## Bulk modulus and formation energy of crystals with the Heusler structure

Below are 14 crystals with the Heusler structure with their bulk modulus and formation energy. Each value was calculated in the unnamed code with PBEsol.

```
crystal  bulk modulus (GPa)  formation energy (eV/atom)
LiSc2Co                81.6                     -0.1550
TmInFe2                89.9                      0.1508
LiIr2Si               252.8                     -0.6999
TmInAu2                91.8                     -0.6591
TiNbMo2               208.2                     -0.0986
AlCu2Ag               138.9                     -0.0890
Ti2AlRu               170.8                     -0.4353
Ac2ZnHg                49.3                     -0.3699
TiTaCu2               175.9                      0.0809
Ti2RuMo               209.1                     -0.3910
PtWGe2                203.6                      0.0987
ZnFeCo2               206.3                     -0.0433
ZrNbMo2               195.4                     -0.0215
TiTaRu2               254.5                     -0.5327
```

The formation energy does not follow the bulk modulus in any clear way in these data. The bulk modulus is highest for TiTaRu2 and lowest for Ac2ZnHg. The values are 254.5 GPa and 49.3 GPa.